Calculations with r2SCAN0 in VASP gave the band gaps of the 11 crystals that contain selenium listed here. All structures used here had been relaxed beforehand with PBEsol. The mean atomic mass required no calculation. It was determined from the formula of each crystal.

```
crystal              mean atomic mass (u)  band gap (eV)
MgCd2Se3 (P3m1)                      81.0           3.01
ZnCd2Hg2Se5 (Imm2)                  108.6           1.72
Cs2SiSe4 (C2/m)                      87.1           3.77
CdPb2Se2S (Immm)                    119.5           1.74
CdHgTeSe (R3m)                      129.9           1.27
VTl3Se4 (I-43m)                     122.5           3.11
MgCr2Se4 (spinel)                    63.5           2.50
Zn5SeS4 (R3m)                        53.4           3.85
Zn2Cd2TeSe2S (P3m1)                  84.1           2.40
Pb4TeSeS2 (Cmmm)                    137.4           1.28
GeSeS (Pc)                           61.2           3.66
```

As a tendency, the mean atomic mass was lower for crystals with a larger band gap. Cs2SiSe4 and MgCr2Se4 did not follow this tendency. Cs2SiSe4 had the larger band gap of the two (3.77 eV against 2.50 eV), but its mean atomic mass of 87.1 u was higher than the 63.5 u of MgCr2Se4. A further case was recorded for VTl3Se4 and Zn2Cd2TeSe2S: although the band gap of VTl3Se4 (3.11 eV) was larger than that of Zn2Cd2TeSe2S (2.40 eV), the mean atomic mass of VTl3Se4 (122.5 u) was higher than that of Zn2Cd2TeSe2S (84.1 u).